## Calculated mean nearest-neighbour distance and layer spacing of sheets that contain fluorine

Calculated values of the mean nearest-neighbour distance and layer spacing are reported here for 6 sheets that contain fluorine. All calculations used LDA as implemented in CP2K 2026.2.

| crystal | form | mean nearest-neighbour distance (Å) | layer spacing (Å) |
|---|---|---|---|
| AgF2 | 4 layers | 2.063 | 2.763 |
| SnF4 | 4 layers | 1.930 | 3.728 |
| BiSbN2F2 | 2 layers | 2.089 | 5.734 |
| MoAsF | 2 layers | 2.280 | 5.917 |
| ZrPbS2F2 | 3 layers | 2.400 | 7.444 |
| CaSnI2F2 | 2 layers | 2.661 | 8.905 |

The largest mean nearest-neighbour distance in the table belongs to CaSnI2F2 (2.661 Å). The smallest belongs to SnF4 (1.930 Å). A larger mean nearest-neighbour distance is, for the most part, accompanied by a larger layer spacing. AgF2 and SnF4 run against this tendency. The mean nearest-neighbour distance of AgF2 is larger (2.063 Å against 1.930 Å), yet its layer spacing is smaller (2.763 Å against 3.728 Å). AgF2 and BiSbN2F2 have nearly the same mean nearest-neighbour distance (2.063 Å and 2.089 Å) but clearly different values of layer spacing (2.763 Å and 5.734 Å).